For 9 crystals that contain palladium, longitudinal speed of sound and formation energy were calculated with SevenNet-l3i5 in SevenNet and are tabulated below. Only the mean atomic mass is not a calculated quantity, as it is set by the formula.

```
crystal        structure  mean atomic mass (u)  longitudinal speed of sound (km/s)  formation energy (eV/atom)
VNi2Pd3SiGe2          Pm                  73.4                               5.109                     -0.4400
VFeNi3Pd3          P-4m2                  75.3                               4.978                     -0.0975
VNi2Pd3Si2Ge          Pm                  68.5                               5.330                     -0.5113
Pd3Rh         Cu3Au type                 105.5                               4.722                      0.0849
Pd3Bi2Se2           R-3m                 127.9                               3.119                     -0.3263
Pd3Pt         Cu3Au type                 128.6                               4.380                     -0.0275
EuAl9CoPd          P-6m2                  46.7                               5.225                     -0.4416
Cu6PdSn           P4/mmm                  75.8                               4.423                     -0.0275
Fe6Co5Pd            Pmmm                  61.3                               5.676                     -0.0770
```

A higher mean atomic mass mostly goes with a lower longitudinal speed of sound. This does not hold for VNi2Pd3Si2Ge and EuAl9CoPd. Although VNi2Pd3Si2Ge has the higher mean atomic mass (68.5 u against 46.7 u), its longitudinal speed of sound of 5.330 km/s is higher than the 5.225 km/s of EuAl9CoPd.